**Comparison of formation energy, minimum direct gap, Debye temperature and elastic constant C13 across crystals of space group P3m1**

Below are the formation energy, minimum direct gap, Debye temperature and elastic constant C13 of 12 crystals of space group P3m1. Every value was computed with PBE using VASP.

| crystal | formation energy (eV/atom) | minimum direct gap (eV) | elastic Debye temperature (K) | C13 (GPa) |
|---|---|---|---|---|
| Li3LaSbP | −0.9329 | 0.990 | 336.72 | 21 |
| LiYSO | −2.3072 | 2.625 | 362.14 | 22 |
| ZnCd2HgTe4 | −0.3633 | 0.157 | 156.95 | 23 |
| Zn2TeSe | −0.5540 | 0.443 | 234.72 | 26 |
| SnPb2SeS2 | −0.5016 | 0.145 | 196.49 | 28 |
| Mg4TeSe2S | −1.1752 | 1.577 | 243.57 | 31 |
| Zn2CdSe3 | −0.6571 | 0.685 | 229.42 | 32 |
| GaIn2P3 | −0.2650 | 0.423 | 322.11 | 33 |
| Al2InAsP2 | −0.4245 | 0.936 | 374.24 | 36 |
| Be3HgSeS3 | −0.6425 | 0.176 | 341.85 | 39 |
| AlBP2 | −0.2176 | 1.207 | 687.33 | 43 |
| ZrHfGeO6 | −2.5820 | 2.254 | 471.55 | 200 |

Of all the entries, AlBP2 comes out with the highest Debye temperature (687.33 K) and ZnCd2HgTe4 with the lowest Debye temperature (156.95 K). The Debye temperature and the minimum direct gap go roughly together in this table, in that a higher Debye temperature usually comes with a larger minimum direct gap. Comparing Al2InAsP2 and Mg4TeSe2S shows an exception. The Debye temperature is higher for Al2InAsP2 (374.24 K) than for Mg4TeSe2S (243.57 K). The minimum direct gap, however, is smaller for Al2InAsP2 (0.936 eV) than for Mg4TeSe2S (1.577 eV). The same happens with Be3HgSeS3 and Zn2CdSe3: Be3HgSeS3 has the higher Debye temperature (341.85 K vs 229.42 K), while its minimum direct gap (0.176 eV) is smaller than that of Zn2CdSe3 (0.685 eV). Of the crystals in the table, 3 contain zinc. Their mean Debye temperature is 207.03 K, while that of the others is 370.67 K.